This table holds volume per atom, elastic constant C13, maximum zone-centre phonon frequency without LO shift and Debye temperature for 17 crystals that contain titanium. The calculations used MACE-MPA-0 as implemented in MACE. Whether every crystal here can be made is not clear from these calculations. Some are hypothetical.

| crystal | structure | volume per atom (Å³) | C13 (GPa) | max. phonon at Γ, no LO shift (cm⁻¹) | elastic Debye temperature (K) |
|---|---|---|---|---|---|
| TiNb2Ru3 | P4/mmm | 15.5 | 166 | 262.4 | 350.3 |
| LaSc2TiO6 | R3 | 12.7 | 93 | 576.3 | 458.7 |
| NaLaTi2O6 | P4/mmm | 12.0 | 130 | 780.6 | 640.1 |
| TiPdPt2 | P4mm | 15.5 | 185 | 235.3 | 271.5 |
| Ti2Mo2CN | I-4m2 | 13.1 | 108 | 714.9 | 501.9 |
| HfTiC | R3m | 14.7 | 75 | 466.0 | 359.5 |
| TiMo2 | CdI2 type | 15.8 | 174 | 235.2 | 394.5 |
| TiNbWC3 | P3m1 | 10.6 | 239 | 634.5 | 640.0 |
| TiVN2 | P-3m1 | 9.3 | 217 | 518.8 | 787.2 |
| ZrTiGe | P-62m | 18.0 | 100 | 274.6 | 439.3 |
| Sr2HfTiO6 | P4/m | 13.1 | 105 | 771.1 | 560.4 |
| Hf2Ti2N3 | R3m | 12.0 | 130 | 547.8 | 475.2 |
| Ti4NbN5 | I4/mmm | 9.8 | 105 | 536.4 | 764.0 |
| Ti2AlCu | I4/mmm | 15.4 | 96 | 321.8 | 407.0 |
| Ti7NbC4 | R3m | 13.4 | 80 | 666.8 | 479.5 |
| TiGa | P4/mmm | 15.7 | 99 | 243.1 | 447.3 |
| BaSr2Ti3O9 | P-3m1 | 12.6 | 97 | 771.3 | 637.9 |

The highest maximum zone-centre phonon frequency without LO shift is found for NaLaTi2O6 (780.6 cm⁻¹), the lowest maximum zone-centre phonon frequency without LO shift for TiMo2 (235.2 cm⁻¹). In most cases, the crystal with the higher Debye temperature also has the higher maximum zone-centre phonon frequency without LO shift. Compare TiVN2 and Ti2Mo2CN. TiVN2 has a higher Debye temperature (787.2 K, against 501.9 K for Ti2Mo2CN), but a lower maximum zone-centre phonon frequency without LO shift (518.8 cm⁻¹, against 714.9 cm⁻¹). The same holds for Ti4NbN5 and Sr2HfTiO6. Ti4NbN5 has a higher Debye temperature than Sr2HfTiO6 (764.0 K and 560.4 K). Its maximum zone-centre phonon frequency without LO shift, however, is lower (536.4 cm⁻¹ and 771.1 cm⁻¹). For the 4 crystals that contain oxygen, the maximum zone-centre phonon frequency without LO shift averages 724.8 cm⁻¹. The remaining crystals average 435.2 cm⁻¹.